## Results for crystals that contain hafnium: effective electron mass and volume per atom

We have now completed r2SCAN+rVV10 calculations in the unnamed plane-wave code for 9 crystals that contain hafnium, and the table below gives the resulting effective electron mass and volume per atom for each of them.

\begin{tabular}{lrr}
\hline
crystal & electron mass (mₑ) & volume per atom (Å³) \\
\hline
CaHfN2 (I4\_1/amd) & 0.2 & 12.778 \\
Hf3SnPb2O9 (P-3m1) & 0.3 & 13.977 \\
Hf3Ge3N4O6 (Amm2) & 0.3 & 12.409 \\
SrCaHfSnO6 (Pmmm) & 0.4 & 13.372 \\
ZrHfSe6 (P-1) & 0.4 & 23.842 \\
HfGeO4 (P-3m1) & 0.5 & 24.943 \\
HfNiGe (half-Heusler) & 0.6 & 16.266 \\
BaHfTi2O7 (Imma) & 0.9 & 12.213 \\
ZrHf3O8 (P-1) & 1.1 & 11.039 \\
\hline
\end{tabular}

The volume per atom ranges from 11.039 Å³ for ZrHf3O8 up to 24.943 Å³ for HfGeO4. As far as this table shows, the volume per atom and the effective electron mass vary independently of each other. Although the volume per atom of Hf3Ge3N4O6 (12.409 Å³) is very close to that of BaHfTi2O7 (12.213 Å³), the two differ clearly in effective electron mass, with 0.3 mₑ against 0.9 mₑ.